# Longitudinal speed of sound and Young's modulus of crystals of four elements

For 19 crystals of four elements, the longitudinal speed of sound and Young's modulus below were calculated with MACE-MPA-0 in MACE.

```
crystal      structure  longitudinal speed of sound (km/s)  Young's modulus (GPa)
YSc4InN6            Pm                                 8.1                    310
YScAlN3             Pm                                 7.6                    220
TaV2CN2           Amm2                                 7.4                    344
Cr4Fe3RuN2      I4/mmm                                 6.8                    301
Sr2HfSnO6         C2/m                                 6.1                    206
Ba2NbRuO6       P4/mmm                                 6.1                    184
Ba4Hf3NbO12      Im-3m                                 6.0                    228
TiTaWN3          P-62m                                 5.6                    202
Cd2Co3Ni3C2       P4mm                                 5.5                    182
ScIn3Cu4O8        P2/m                                 5.2                     89
SrCaFe4As4        Cmmm                                 4.6                     99
Sc4PdPt3Sb4      P-43m                                 4.4                    122
Ba2AlOsS6        Fm-3m                                 4.3                     51
AlRuBi2O6           R3                                 4.3                    107
Zn2CdSe2S           P1                                 4.1                     57
Mg4CdPdAs4          Pm                                 3.9                     37
Cu2Ag2SO          Cmm2                                 3.4                     12
LaScTa2Se8          Cm                                 3.1                     40
CuAgSb2Se4      Pmn2_1                                 2.9                     33
```

TaV2CN2 has the highest Young's modulus in the table (344 GPa), and Cu2Ag2SO has the lowest (12 GPa). Young's modulus and longitudinal speed of sound mostly rise together here.

Compare Cr4Fe3RuN2 and YScAlN3: the Young's modulus is 301 GPa against 220 GPa, the longitudinal speed of sound 6.8 km/s against 7.6 km/s, so Cr4Fe3RuN2 combines a higher Young's modulus with a longitudinal speed of sound that is lower. The Young's modulus averages 275 GPa over the 5 crystals that contain nitrogen and 103 GPa over all others.